## Films that contain gallium and their calculated ionisation energy, band gap and electron affinity

The following table holds calculated values. It gives the ionisation energy, band gap and electron affinity for 11 films that contain gallium. The calculations used LDA in VASP 6.6.1. The crystal structures had been relaxed beforehand with a different method, PBE.

```
crystal,crystal structure,film,ionisation energy (eV),band gap (eV),electron affinity (eV)
GaSb(110),zinc blende,8.8 Å,4.750,0.44,4.3
Ga3Sb2As(010),Imm2,12.9 Å,4.763,0.23,4.5
GaAlSb2(11-20),R3m,8.8 Å,4.913,0.67,4.2
GaAs(110),zinc blende,22.4 Å,5.080,0.41,4.7
GaAlAs2(11-20),R3m,4.1 Å,5.639,1.67,4.0
GaAlN2(11-20),P3m1,4.8 Å,5.763,1.46,4.3
LiGaSe2(11-20),R3m,6.1 Å,6.027,1.30,4.7
GaN(110),zinc blende,8.0 Å,6.049,1.35,4.7
ScGaO3(001),C2/m,11.7 Å,6.946,2.36,4.6
Ga2O3(001),C2/m,11.4 Å,7.144,0.91,6.2
AlGaO3(100),C2/m,6.0 Å,7.527,2.97,4.6
```

Where the band gap is larger, the ionisation energy is usually higher too. Compare GaAlAs2(11-20) with Ga2O3(001). The band gap is larger for GaAlAs2(11-20) (1.67 eV against 0.91 eV). The ionisation energy is lower for GaAlAs2(11-20) (5.639 eV against 7.144 eV). This runs against the tendency.